Here we look at 10 films that contain nitrogen. Their surface energy and work function, given in the table, come from calculations with r2SCAN carried out in VASP.

| crystal | crystal structure | film | surface energy (J/m²) | work function (eV) |
|---|---|---|---|---|
| VMoN2(11-20) | P-6m2 | 5.6 Å | 2.792 | 4.409 |
| TaNb2CN2(110) | I4mm | 6.6 Å | 1.553 | 3.220 |
| V3GeN(110) | Cmcm | 8.6 Å | 2.354 | 3.873 |
| TaN(10-10) | P-62m | 16.5 Å | 2.926 | 4.579 |
| Zr2AsN(110) | P4/mmm | 7.6 Å | 0.026 | 3.448 |
| MgReN2(11-20) | P6_3/mmc | 4.3 Å | 1.897 | 4.056 |
| Nb3CN2(010) | Amm2 | 13.7 Å | 3.228 | 4.257 |
| MgSc2N(10-10) | P6_3/mmc | 11.1 Å | 1.468 | 3.116 |
| ZrMo2N3(010) | Cmc2_1 | 7.5 Å | 1.890 | 4.059 |
| TiNbCN(010) | C2/m | 7.7 Å | 3.090 | 3.461 |

- Of all the crystals in the table, Nb3CN2(010) has the highest surface energy, 3.228 J/m², and Zr2AsN(110) the lowest, 0.026 J/m².
- The surface energy and the work function tend to rise together: where the surface energy is higher, the work function is usually larger too.
- TiNbCN(010) and ZrMo2N3(010) go against this tendency. TiNbCN(010) has the higher surface energy (3.090 J/m² against 1.890 J/m²), yet its work function is smaller: 3.461 eV against 4.059 eV.
- A second exception appears when Nb3CN2(010) is compared with TaN(10-10). Nb3CN2(010) has the higher surface energy (3.228 J/m² against 2.926 J/m²), yet its work function of 4.257 eV is smaller than the 4.579 eV found for TaN(10-10).